**Table of volume per atom and formation energy, crystals that contain indium**

For 8 crystals that contain indium, the volume per atom and formation energy were calculated with LDA using CP2K. The results are collected in the following table. The mean atomic mass listed in the table is not a calculated result. It follows directly from the chemical formula.

<table>
<tr><th>crystal</th><th>volume per atom (Å³)</th><th>mean atomic mass (u)</th><th>formation energy (eV/atom)</th></tr>
<tr><td>Sc3Ga2InN6 (P3m1)</td><td>13.15</td><td>39.4</td><td>−1.2865</td></tr>
<tr><td>GaIn2 (Cmcm)</td><td>22.44</td><td>99.8</td><td>0.0495</td></tr>
<tr><td>Sc2InCuO4 (P-6m2)</td><td>13.02</td><td>41.5</td><td>−2.7000</td></tr>
<tr><td>ScAl2InN4 (Pm)</td><td>12.12</td><td>33.7</td><td>−1.3883</td></tr>
<tr><td>AlGa2In9N12 (P31m)</td><td>14.16</td><td>57.0</td><td>−0.3697</td></tr>
<tr><td>Cr4GaInC2 (P-6m2)</td><td>11.20</td><td>52.1</td><td>−0.1113</td></tr>
<tr><td>In2SbP (R3m)</td><td>29.18</td><td>95.6</td><td>−0.1086</td></tr>
<tr><td>In5As4N (R3m)</td><td>24.99</td><td>88.8</td><td>−0.0635</td></tr>
</table>

The formation energy ranges from −2.7000 eV/atom for Sc2InCuO4 to 0.0495 eV/atom for GaIn2. Crystals with a higher mean atomic mass tend to have a higher formation energy as well. Comparing Sc2InCuO4 with Sc3Ga2InN6 gives a counterexample. The mean atomic mass is higher for Sc2InCuO4 (41.5 u against 39.4 u), while the formation energy is lower (−2.7000 eV/atom against −1.2865 eV/atom).